Computed density and density of states near the Fermi level of crystals of three elements

Below you find the density and density of states near the Fermi level for 13 crystals of three elements. The numbers are calculated values. We used WC in SIESTA.

| crystal | density (g/cm³) | DOS within 0.2 eV of the Fermi level (states/eV per atom) |
|---|---|---|
| Ti2MoN3 (P-3m1) | 6.8 | 0.51 |
| La3TiO6 (P-62m) | 4.6 | 0.44 |
| TaReB (Fmmm) | 16.9 | 0.59 |
| Ga3AsN2 (P3m1) | 5.8 | 0.13 |
| YInPt (P-62m) | 10.4 | 0.67 |
| NbVC2 (R-3m) | 7.0 | 0.44 |
| HfWS5 (I4mm) | 3.6 | 0.48 |
| Hf2TiN3 (P-3m1) | 11.4 | 0.34 |
| Ta2NbGe3 (P-3m1) | 10.4 | 0.66 |
| LuZrHf2 (Pmm2) | 11.3 | 0.77 |
| InCuTe2 (R-3m) | 7.4 | 0.61 |
| ZrHf2C3 (I4/mmm) | 10.7 | 0.14 |
| Zr2NbN3 (P-3m1) | 7.6 | 0.36 |

There is no clear link between the density of states near the Fermi level and the density here. TaReB has the highest density in the table, at 16.9 g/cm³. HfWS5 has the lowest density, at 3.6 g/cm³.